The values in this table were calculated, not taken from elsewhere: shear modulus, formation energy, density of states near the Fermi level and mean nearest-neighbour distance for 11 crystals that contain niobium, from r2SCAN runs in the unnamed code.

| crystal | structure | shear modulus (GPa) | formation energy (eV/atom) | DOS within 0.2 eV of the Fermi level (states/eV per atom) | mean nearest-neighbour distance (Å) |
|---|---|---|---|---|---|
| TiNbMoC2 | R3m | 140 | -0.64 | 0.3 | 2.131 |
| HfNb2WN4 | P-6m2 | 182 | -1.09 | 0.4 | 2.184 |
| TiNbC2 | P4/mmm | 218 | -0.90 | 0.3 | 2.198 |
| Hf2TaNbC4 | P4/mmm | 216 | -0.94 | 0.3 | 2.254 |
| NbRe2 | CdI2 type | 141 | -0.07 | 0.7 | 2.722 |
| Hf2NbCN2 | P3m1 | 182 | -1.49 | 0.3 | 2.228 |
| HfNb3C2N2 | P-6m2 | 150 | -1.10 | 0.3 | 2.220 |
| Ti2NbPt | Heusler | 65 | -0.58 | 1.0 | 2.742 |
| TaNbSi | P3m1 | 41 | -0.04 | 0.4 | 2.536 |
| TiNb2GeC4 | P3m1 | 61 | -0.01 | 0.4 | 2.042 |
| TaNb6 | I4/mmm | 31 | 0.00 | 1.5 | 2.858 |

The formation energy and the shear modulus tended to move in opposite directions: where the formation energy was higher, the shear modulus was mostly lower. TiNbC2 and HfNb3C2N2 did not fit this. The formation energy of TiNbC2 was higher (-0.90 eV/atom against -1.10 eV/atom), but its shear modulus was higher, 218 GPa against 150 GPa. Taking only the 4 crystals that contain hafnium, I got a mean shear modulus of 182 GPa. The others gave a mean of 100 GPa. Of all the crystals in the table, TiNbC2 came out with the highest shear modulus, 218 GPa, while TaNb6 came out with the lowest shear modulus, 31 GPa.